## Net spin moment per atom and degree of spin polarisation near the Fermi level in a set of crystals of space group Pmm2

This table holds calculated net spin moment per atom and degree of spin polarisation near the Fermi level for 12 crystals of space group Pmm2. The method was LAK, run in VASP 6.6.1. The geometries come from an earlier relaxation with PBEsol. Bear in mind that the mean atomic mass is not a computed value. The formula fixes it.

| crystal | mean atomic mass (u) | net moment per atom (μB) | degree of spin polarisation (%) |
|---|---|---|---|
| Co3Ni2Pd3 | 76.68 | 1.059 | 68 |
| VCuSeS | 56.38 | 0.500 | 100 |
| VPb2AsO6 | 63.63 | 0.056 | 76 |
| Co3Ni2Ru3 | 74.67 | 1.392 | 7 |
| Co3Ni2Pt3 | 109.93 | 1.124 | 69 |
| MnCoPdPt5 | 149.46 | 0.961 | 8 |
| TaRuPb2O6 | 79.24 | 0.100 | 98 |
| MnFeNi3Pd3 | 75.77 | 1.300 | 45 |
| MnFeNi3Pt3 | 109.01 | 1.341 | 19 |
| MnCoNi5Pd | 64.22 | 1.205 | 62 |
| Co3Ni2Cu3 | 60.60 | 0.875 | 57 |
| CoCu | 61.24 | 0.933 | 58 |

Here net spin moment per atom and degree of spin polarisation near the Fermi level mostly move in opposite directions. A larger net spin moment per atom usually comes with a lower degree of spin polarisation near the Fermi level. Compare Co3Ni2Pt3 and Co3Ni2Cu3. Co3Ni2Pt3 has the larger net spin moment per atom, 1.124 μB against 0.875 μB. But its degree of spin polarisation near the Fermi level, 69 %, is higher than the 57 % of Co3Ni2Cu3. The degree of spin polarisation near the Fermi level ranges from 7 % for Co3Ni2Ru3 to 100 % for VCuSeS. The mean degree of spin polarisation near the Fermi level is 34 % for the 4 crystals that contain manganese, and 67 % for the rest.